For 12 crystals of space group P6_3/mmc that contain oxygen, the density, electronic permittivity and band gap were computed at the PBEsol level in VASP and are listed here.

| crystal | density (g/cm³) | electronic relative permittivity | band gap (eV) |
|---|---|---|---|
| GeO2 | 2.78 | 2.38 | 2.858 |
| KMgBO3 | 3.08 | 2.88 | 4.082 |
| RbMgBO3 | 4.04 | 3.06 | 4.087 |
| SrO | 4.30 | 3.43 | 2.565 |
| LiLaO2 | 4.22 | 3.60 | 3.088 |
| AlInO3 | 5.77 | 3.95 | 2.265 |
| LaScO3 | 5.21 | 4.49 | 3.228 |
| CsInO2 | 6.95 | 4.68 | 2.099 |
| Ba3BPO3 | 4.82 | 5.26 | 1.284 |
| Cs3CuO | 4.26 | 5.33 | 1.530 |
| AgBiO2 | 7.98 | 6.65 | 0.589 |
| LiNbO2 | 5.82 | 8.54 | 1.664 |

Of the crystals in the table, RbMgBO3 had the largest band gap (4.087 eV) and AgBiO2 the smallest band gap (0.589 eV). There was a general trend in the table for the band gap to be smaller when the electronic permittivity was higher. Comparing LaScO3 with SrO gave an exception. LaScO3 had a higher electronic permittivity, 4.49 against 3.43, and still a band gap that was larger, 3.228 eV against 2.565 eV. RbMgBO3 and GeO2 also went against the trend: RbMgBO3 had the higher electronic permittivity (3.06 against 2.38), yet its band gap was larger than that of GeO2 (4.087 eV against 2.858 eV). The 3 crystals that contain boron had a mean band gap of 3.151 eV, the others one of 2.210 eV.